Crystals that contain yttrium: density of states near the Fermi level and mean nearest-neighbour distance

For 9 crystals that contain yttrium, the table gives the density of states near the Fermi level and mean nearest-neighbour distance as r2SCAN-L calculations in VASP yield them.

| crystal | DOS within 0.2 eV of the Fermi level (states/eV per atom) | mean nearest-neighbour distance (Å) |
|---|---|---|
| YSb (rock salt) | 0.1 | 3.097 |
| Y3HfN4 (Cmmm) | 0.1 | 2.340 |
| Y3ZrN4 (Cmmm) | 0.1 | 2.361 |
| Y3TiN4 (Cmmm) | 0.2 | 2.301 |
| YMg3 (Fm-3m) | 0.4 | 3.137 |
| Y3Mg2Sn (P-3m1) | 0.6 | 3.171 |
| Y3Mg2In (P-3m1) | 0.9 | 3.202 |
| Y3Mg2Al (P-3m1) | 0.9 | 3.187 |
| Y3Mg2Zn (P-3m1) | 1.1 | 3.174 |

On the whole, the mean nearest-neighbour distance grows with the density of states near the Fermi level: where the density of states near the Fermi level is higher, the mean nearest-neighbour distance is mostly larger too. Y3TiN4 and YSb run against this trend: Y3TiN4 has the higher density of states near the Fermi level (0.2 states/eV per atom against 0.1 states/eV per atom), yet its mean nearest-neighbour distance is smaller, 2.301 Å against 3.097 Å.

Replacing one element by the next in its group moves the mean nearest-neighbour distance up at some steps and down at others: Y3TiN4 2.301 Å, Y3ZrN4 2.361 Å, Y3HfN4 2.340 Å. The mean nearest-neighbour distance ranges from 2.301 Å for Y3TiN4 to 3.202 Å for Y3Mg2In.